### Calculated work function and density of states near the Fermi level of films with (111) faces

I've put the work function and density of states near the Fermi level of 6 films with (111) faces into the table below. The figures come from PBEsol calculations run in PySCF 2.15.1. These calculations start from structures relaxed earlier with PBE.

```
crystal      crystal structure                     film  work function (eV)  DOS within 0.2 eV of the Fermi level (states/eV per atom)
PtSn2(111)            fluorite                   11.3 Å                4.14                                                      0.420
Ru(111)                    fcc                   15.4 Å                5.22                                                      1.272
Pd(111)                    fcc                   11.4 Å                5.25                                                      2.318
Au(111)                      –  12 Å, Au at the surface                5.33                                                      0.307
PdPt3(111)          Cu3Au type                   11.4 Å                5.72                                                      1.978
Au3Pt2(111)                  –  12 Å, Pt at the surface                6.00                                                      0.607
```

Of all the crystals here, Au3Pt2(111) has the largest work function (6.00 eV) and PtSn2(111) the smallest (4.14 eV). There is no obvious link between the work function and the density of states near the Fermi level here. Although Ru(111) and Pd(111) share nearly the same work function, 5.22 eV against 5.25 eV, the density of states near the Fermi level of Ru(111) is 1.272 states/eV per atom and that of Pd(111) is 2.318 states/eV per atom, a clear difference.